## Data set on crystals of space group P3m1 that contain oxygen: density, band gap and volume per atom

The table below lists the density, band gap and volume per atom of 19 crystals of space group P3m1 that contain oxygen, as calculated with LDA in CP2K. No calculation is involved in the mean atomic mass, which is determined by the formula.

\begin{tabular}{lrrrr}
\hline
crystal & density (g/cm³) & band gap (eV) & mean atomic mass (u) & volume per atom (Å³) \\
\hline
Ti2SiPbO8 & 2.73 & 2.2 & 38 & 23.28 \\
Ti3GeO8 & 2.10 & 3.5 & 29 & 22.70 \\
TiGe3O8 & 2.61 & 3.6 & 33 & 20.86 \\
MgHg3S2O2 & 7.73 & 0.0 & 90 & 19.40 \\
Si3GeO8 & 2.26 & 5.5 & 24 & 17.48 \\
Zn5CdS3O3 & 5.14 & 0.0 & 49 & 15.72 \\
MgHg3O4 & 9.32 & 0.0 & 86 & 15.36 \\
Si3CO8 & 2.09 & 5.3 & 19 & 14.87 \\
Zn5CdS2O4 & 5.43 & 0.0 & 47 & 14.45 \\
LaYO3 & 6.38 & 3.9 & 55 & 14.35 \\
Zn2CdSnO4 & 6.35 & 0.0 & 53 & 13.92 \\
CaZn2CdO4 & 5.22 & 0.8 & 43 & 13.81 \\
CaZn2O3 & 4.62 & 1.2 & 36 & 13.11 \\
Zn2HgO3 & 8.10 & 0.0 & 63 & 12.96 \\
LaAlO3 & 5.56 & 2.4 & 43 & 12.78 \\
MgMnO2 & 3.77 & 0.0 & 28 & 12.25 \\
MgZn3O4 & 5.10 & 1.1 & 36 & 11.58 \\
ScInO3 & 6.06 & 2.2 & 42 & 11.38 \\
MgCoO2 & 4.25 & 0.0 & 29 & 11.27 \\
\hline
\end{tabular}

A broad positive relation between density and mean atomic mass is observed: a higher density mostly goes with a higher mean atomic mass. Compare ScInO3 and Zn5CdS3O3: the density is higher for ScInO3 (6.06 g/cm³ against 5.14 g/cm³), whereas the mean atomic mass of ScInO3 is lower (42 u against 49 u). This does not follow the tendency. Although the atoms of Zn5CdS3O3 are heavier, it is the less dense of the two, because they take up more room: 15.72 Å³ per atom against 11.38 Å³ for ScInO3.